## Density of states near the Fermi level and mean nearest-neighbour distance of sheets that contain selenium

Using GPAW and rSCAN, we calculated the density of states near the Fermi level and mean nearest-neighbour distance of 11 sheets that contain selenium, and the table that follows lists them for each crystal.

| crystal | DOS within 0.2 eV of the Fermi level (states/eV per atom) | mean nearest-neighbour distance (Å) |
|---|---|---|
| NbTeSe | 0.99 | 2.6664 |
| NbSnSe4 | 0.46 | 2.6253 |
| TiSnSe4 | 0.19 | 2.6030 |
| HfWSe4 | 0.42 | 2.5759 |
| ReTeSe | 0.66 | 2.5741 |
| MoSnSe4 | 0.54 | 2.5715 |
| TiSe2 | 0.19 | 2.5525 |
| NbSeS | 0.92 | 2.5143 |
| TiSeS | 0.14 | 2.4612 |
| GaAuSeS | 0.57 | 2.4415 |
| CoCuTeSe | 0.58 | 2.4306 |

For this set of crystals, the density of states near the Fermi level neither rises nor falls in any recognisable way with the mean nearest-neighbour distance. The density of states near the Fermi level ranges from 0.14 states/eV per atom for TiSeS up to 0.99 states/eV per atom for NbTeSe.